# Point defects in crystals that contain tellurium: change in volume per atom and maximum gap near the Fermi level

The table lists the change in volume per atom and maximum gap near the Fermi level of 9 point defects in crystals that contain tellurium, calculated with r2SCAN+rVV10 in the unnamed code.

\begin{tabular}{lrrrr}
\hline
crystal & crystal structure & defect & change in volume (\%) & max. gap near the Fermi level (eV) \\
\hline
ZnTe & P6\_422 & Ga-doped, cell of 24 atoms & 1.28 & 0.464 \\
Mg2AlAgTe4 & I-42m & Zn-doped, cell of 40 atoms & -0.22 & 2.260 \\
MgTe & wurtzite & Ge-doped, cell of 36 atoms & -0.45 & 1.566 \\
SnPbTe2 & R-3m & Bi-doped, cell of 28 atoms & -0.48 & 0.407 \\
Sn2Sb2Te4S & P-3m1 & Hg-doped, cell of 36 atoms & -0.78 & 0.465 \\
GeSb2Te4 & R3m & In-doped, cell of 28 atoms & -0.89 & 0.278 \\
SnSb2Te4 & R-3m & 14.3\% Ga & -1.26 & 0.338 \\
GeBi2Te4 & R-3m & 25\% Hg & -2.11 & 0.469 \\
Sb2Te3 & R-3m & 12.5\% Cu & -4.03 & 0.579 \\
\hline
\end{tabular}

No correlation between change in volume per atom and maximum gap near the Fermi level can be identified from these values. Ga-doped ZnTe has the largest change in volume per atom in the table (1.28 %), and Sb2Te3 with 12.5% Cu has the smallest change in volume per atom (-4.03 %). Mean change in volume per atom: -1.74 % for the 4 crystals that contain antimony, -0.40 % for the rest.